**Computed maximum atomic spin moment and maximum gap near the Fermi level of point defects in crystals that contain chromium**

The following 11 point defects in crystals that contain chromium were calculated with PBEsol. The program was Quantum ESPRESSO 7.5. The table shows their maximum atomic spin moment and maximum gap near the Fermi level.

```
crystal      crystal structure                                      defect  max. spin moment of an atom (μB)  max. gap near the Fermi level (eV)
Li3CrO4                 Pmn2_1  Li vacancy (site 2 of 2), cell of 31 atoms                              0.58                                 2.7
CrF3                      R-3c                                      25% Zn                              2.16                                 1.3
CuCrO2                    C2/m                  In-doped, cell of 32 atoms                              2.30                                 1.3
CrH12IN4Cl2               C2/m                   S-doped, cell of 40 atoms                              2.45                                 1.1
NaCrS2                    R-3m                  Co-doped, cell of 28 atoms                              2.67                                 0.8
Cr2O3                     R-3c            F interstitial, cell of 41 atoms                              2.17                                 0.7
NaCrSe2                   R-3m                Cr vacancy, cell of 27 atoms                              2.61                                 0.6
CrBO3                     R-3c                   N-doped, cell of 40 atoms                              2.31                                 0.5
ZnCr2O4                 spinel                   N-doped, cell of 28 atoms                              2.35                                 0.4
KCrAs2S7                    C2                  Te-doped, cell of 33 atoms                              2.50                                 0.4
CrGeTe3                      –           Ga-doped, sheet, cell of 30 atoms                              2.97                                 0.2
```

Of all entries, Ga-doped CrGeTe3 has the largest maximum atomic spin moment (2.97 μB). At the other end stands the Li vacancy in Li3CrO4, with 0.58 μB. Crystals with a larger maximum atomic spin moment tend to have a smaller maximum gap near the Fermi level. The rule is not strict. Co-doped NaCrS2 is an exception. Its maximum atomic spin moment is larger than that of N-doped ZnCr2O4 (2.67 μB against 2.35 μB). Yet its maximum gap near the Fermi level, 0.8 eV, is larger than that of N-doped ZnCr2O4, 0.4 eV. Another exception appears when S-doped CrH12IN4Cl2 is compared with the F interstitial in Cr2O3. S-doped CrH12IN4Cl2 has a larger maximum atomic spin moment (2.45 μB against 2.17 μB). Its maximum gap near the Fermi level is still larger (1.1 eV against 0.7 eV). Consider the 5 crystals that contain oxygen. Their mean maximum atomic spin moment is 1.94 μB. The remaining crystals average 2.56 μB.